## Mean nearest-neighbour distance and density of crystals of space group P4/nmm that contain platinum

The following table gives mean nearest-neighbour distance and density for 6 crystals of space group P4/nmm that contain platinum, as calculated by UPET 0.3.1 at the PET-OMAD-S level. Mean atomic mass is derived from the formula, not from the calculations.

```
crystal  mean atomic mass (u)  mean nearest-neighbour distance (Å)  density (g/cm³)
HfPtSiP                   108                                 2.62            11.48
YInPt2P                   125                                 2.63            10.84
PdPt                      151                                 2.75            16.97
AgPt                      151                                 2.76            16.03
LuPtBi                    193                                 2.88            12.73
Pt2Bi                     200                                 2.79            17.27
```

Mean nearest-neighbour distance ranges from 2.62 Å for HfPtSiP to 2.88 Å for LuPtBi. A higher mean atomic mass mostly goes with a larger mean nearest-neighbour distance. One exception: mean atomic mass is 200 u for Pt2Bi and 193 u for LuPtBi, while mean nearest-neighbour distance is 2.79 Å for Pt2Bi and 2.88 Å for LuPtBi, so the mean nearest-neighbour distance of Pt2Bi is smaller despite its higher mean atomic mass.